# How crystals of space group Fm-3m compare in width of the top valence band and band gap

For 8 crystals of space group Fm-3m, we calculate the width of the top valence band and band gap with r2SCAN, running the calculations in the unnamed plane-wave code, and collect the results in the table below. One column, the mean atomic mass, stands apart: the formula determines it, not the calculations.

```
crystal     top valence band width (eV)  mean atomic mass (u)  band gap (eV)
Rb3GaF6                             0.1                  44.0            6.8
Rb3AsF6                             0.5                  44.5            4.6
Cs2PtH6                             0.5                  51.9            4.2
Mg2FeH6                             0.7                  12.3            2.5
Rb2InAgF6                           0.3                  50.8            2.4
Cs2AgBiBr6                          1.2                 106.2            1.7
Mg2Si                               2.7                  25.6            0.5
Mg2Sn                               2.8                  55.8            0.2
```

- Mg2Sn has the largest width of the top valence band in the table, 2.8 eV, while Rb3GaF6 has the smallest, 0.1 eV.
- Crystals with a larger width of the top valence band mostly have a smaller band gap.
- The trend does not hold for Rb3AsF6 and Rb2InAgF6. The width of the top valence band of Rb3AsF6 (0.5 eV) exceeds that of Rb2InAgF6 (0.3 eV), while the band gap of Rb3AsF6 (4.6 eV) is larger than the 2.4 eV of Rb2InAgF6.
- The mean width of the top valence band reaches 2.1 eV in the 3 crystals that contain magnesium and 0.5 eV in the remaining crystals.